The entropy at 298 K, longitudinal speed of sound and lattice parameter a of 14 crystals of space group I-4 that contain selenium were computed with UPET 0.3.1, using PET-OMAD-S, and are shown in the following table.

```
crystal     entropy at 298 K (J/(K·mol of atoms))  longitudinal speed of sound (km/s)  a (Å)
ZnAlGaSe4                                   34.76                                 4.0   5.51
ZnAl2Se4                                    33.07                                 4.2   5.52
ZnAlInSe4                                   36.66                                 3.6   5.53
ZnGaInSe4                                   38.14                                 3.5   5.53
AlGaCu2Se4                                  35.57                                 4.5   5.57
BPSe4                                       30.80                                 3.4   5.62
GaInCu2Se4                                  38.82                                 4.0   5.67
AlInCdSe4                                   38.37                                 3.3   5.72
Ga2HgSe4                                    40.10                                 3.1   5.72
Ga2CdSe4                                    38.41                                 3.4   5.73
HgAl2Se4                                    36.75                                 3.4   5.73
In2HgSe4                                    43.65                                 2.8   5.86
Sc2CdSe4                                    40.82                                 2.8   5.88
AlInHgSe4                                   40.37                                 3.0   5.89
```

There is a tendency for the lattice parameter a to be smaller when the longitudinal speed of sound is higher. One exception is AlGaCu2Se4. Its longitudinal speed of sound is higher than that of ZnAlGaSe4 (4.5 km/s against 4.0 km/s), and still its lattice parameter a, at 5.57 Å, is larger than that of ZnAlGaSe4, at 5.51 Å. We also find the tendency broken for GaInCu2Se4 relative to ZnGaInSe4. Even though the longitudinal speed of sound of GaInCu2Se4 is higher (4.0 km/s, against 3.5 km/s for ZnGaInSe4), the computed lattice parameter a of GaInCu2Se4, 5.67 Å, is larger than the 5.53 Å obtained for ZnGaInSe4.